Listed are 8 crystals of four elements with their band gaps, as calculated by PBEsol in CP2K. Relaxation of the structures had been carried out beforehand with r2SCAN. The mean atomic mass is not a result of the calculations but follows from the formula.

| crystal | structure | band gap (eV) | mean atomic mass (u) |
|---|---|---|---|
| BaHfSb2S2 | P4mm | 0.0 | 104 |
| ZrNb2CN2 | Immm | 0.0 | 53 |
| TiTa2V2C5 | I4/mmm | 0.0 | 57 |
| CoPtSiGe | Pmn2_1 | 0.0 | 89 |
| BaCdAsF | P4/nmm | 1.0 | 86 |
| InGaZnO4 | R3m | 1.1 | 45 |
| ScNb2AlO8 | C222 | 1.8 | 32 |
| Sr2MgWO6 | I4/m | 3.0 | 48 |

Averaged over the 3 crystals that contain oxygen, the band gap is 2.0 eV. For the remaining crystals the average is 0.2 eV. A larger band gap mostly goes with a lower mean atomic mass. An exception is seen for BaCdAsF and ZrNb2CN2: BaCdAsF has the larger band gap of the two (1.0 eV against 0.0 eV), yet its mean atomic mass is higher (86 u against 53 u).